For 12 crystals of three elements, the table gives the minimum direct gaps that HSE06 calculations in the unnamed plane-wave code yield. PBE provides the relaxed crystal structures that these calculations start from. The calculations do not produce the mean atomic mass. It follows from the formula.

| crystal | mean atomic mass (u) | minimum direct gap (eV) |
|---|---|---|
| ScAlO3 (cubic perovskite) | 24 | 3.765 |
| Mg4As2O9 (P-3c1) | 26 | 4.936 |
| Ti3GeO8 (C2) | 29 | 5.149 |
| YAlO3 (cubic perovskite) | 33 | 5.025 |
| ZrTiO4 (P2/c) | 34 | 4.386 |
| WSO6 (P4mm) | 39 | 2.758 |
| Mg4Ta2O9 (P-3c1) | 40 | 5.896 |
| WSiO5 (I4mm) | 42 | 3.105 |
| LaAlO3 (I4/mcm) | 43 | 5.054 |
| Mg4TeSe3 (R3m) | 58 | 2.371 |
| Hf3GeO8 (C2) | 61 | 5.977 |
| CuAg3O2 (R-3m) | 70 | 1.252 |

The data give no clear link between the minimum direct gap and the mean atomic mass. The smallest minimum direct gap belongs to CuAg3O2 (1.252 eV), the largest minimum direct gap to Hf3GeO8 (5.977 eV).